Tabulated are calculated lattice parameter a and Debye temperature (PET-MAD-S 1.6, UPET) for 16 crystals with the fluorite structure.

```
crystal   a (Å)  elastic Debye temperature (K)
LuH2     4.9787                            457
HfO2     5.0535                            496
YH2      5.2144                            482
SbO2     5.2759                            512
CoSi2    5.3092                            502
SnH2     5.3398                            212
NiSi2    5.3697                            590
BiO2     5.4613                            374
LaH2     5.6732                            353
LiGa2    5.8720                            186
PbF2     5.9286                            232
AuGe2    6.2633                            161
PtPb2    6.7681                            153
BaCl2    7.3396                            196
BaBr2    7.7213                            152
BaI2     8.2967                            111
```

NiSi2 has the highest Debye temperature (590 K), BaI2 the lowest (111 K). Where the Debye temperature is higher, the lattice parameter a is usually smaller. The trend does not hold for NiSi2 and LuH2: with a higher Debye temperature (590 K against 457 K), NiSi2 has a larger lattice parameter a (5.3697 Å against 4.9787 Å). A mean Debye temperature of 153 K holds for the 3 crystals that contain barium, compared with 362 K for the others.